### Results for crystals that contain scandium: band gaps

The band gaps reported here for 11 crystals that contain scandium are calculated values. They were obtained with GPAW 26.7.0, using MS2. Prior to these calculations, all structures had been relaxed with PBEsol. Mean atomic masses were obtained from the chemical formulas rather than from the calculations.

| crystal | structure | mean atomic mass (u) | band gap (eV) |
|---|---|---|---|
| ScTaB2 | Pmn2_1 | 61.9 | 0.0 |
| Sc2AlGaN4 | P3m1 | 30.3 | 2.7 |
| ScInN2 | P3m1 | 46.9 | 1.5 |
| ScAlAu2 | Heusler | 116.5 | 0.0 |
| ScCuTeO | Pmm2 | 63.0 | 0.0 |
| KScTi2O6 | P4/mmm | 27.6 | 2.2 |
| Sc4CdPb | P-6m2 | 83.2 | 0.0 |
| ScAlN2 | P3m1 | 25.0 | 3.5 |
| Sc2AlGaO6 | R3 | 28.3 | 4.9 |
| ScAl3 | Cu3Au type | 31.5 | 0.0 |
| LuMgScO4 | I4mm | 44.0 | 3.0 |

Where the band gap is larger, the mean atomic mass is mostly lower. This trend is not followed by ScInN2 and ScAl3. For ScInN2, the band gap is 1.5 eV and the mean atomic mass is 46.9 u, while for ScAl3 they are 0.0 eV and 31.5 u. Thus the band gap of ScInN2 is larger, but its mean atomic mass is higher. From calculations of this kind it is not apparent whether all of these crystals can be made. Some of them exist only on paper.